### Crystals of space group Cmmm, density and volume per atom

The table gives density and volume per atom for 11 crystals of space group Cmmm, calculated with PBE in VASP. The mean atomic masses are fixed by the formulas and were not calculated.

<table>
<tr><th>crystal</th><th>density (g/cm³)</th><th>volume per atom (Å³)</th><th>mean atomic mass (u)</th></tr>
<tr><td>AlH5</td><td>1.0</td><td>8.76</td><td>5.3</td></tr>
<tr><td>GaB8</td><td>2.7</td><td>10.79</td><td>17.4</td></tr>
<tr><td>YAl2N3</td><td>4.2</td><td>12.23</td><td>30.8</td></tr>
<tr><td>LiGeN</td><td>3.9</td><td>13.16</td><td>31.2</td></tr>
<tr><td>SrAlO4</td><td>3.7</td><td>13.21</td><td>29.8</td></tr>
<tr><td>Si6Ge</td><td>3.5</td><td>16.45</td><td>34.4</td></tr>
<tr><td>NaIr</td><td>10.9</td><td>16.45</td><td>107.6</td></tr>
<tr><td>W3Cl</td><td>14.7</td><td>16.57</td><td>146.7</td></tr>
<tr><td>MgSi3N</td><td>2.0</td><td>20.02</td><td>24.5</td></tr>
<tr><td>Sb3Se</td><td>7.1</td><td>25.99</td><td>111.1</td></tr>
<tr><td>SiGe4</td><td>4.0</td><td>26.40</td><td>63.7</td></tr>
</table>

At the ends of the volume per atom range stand AlH5, with 8.76 Å³, and SiGe4, with 26.40 Å³. As a rule, though not in every case, the crystals with a larger volume per atom also have a higher mean atomic mass. MgSi3N and LiGeN go against this tendency. The volume per atom of MgSi3N is 20.02 Å³ and that of LiGeN is 13.16 Å³, but the mean atomic mass of MgSi3N, 24.5 u, is lower than that of LiGeN, 31.2 u. Si6Ge and W3Cl match in volume per atom (16.45 Å³ against 16.57 Å³) but not in mean atomic mass (34.4 u against 146.7 u). Split by whether they contain aluminium, the crystals give mean volumes per atom of 11.40 Å³ for the 3 that do and 18.23 Å³ for the others.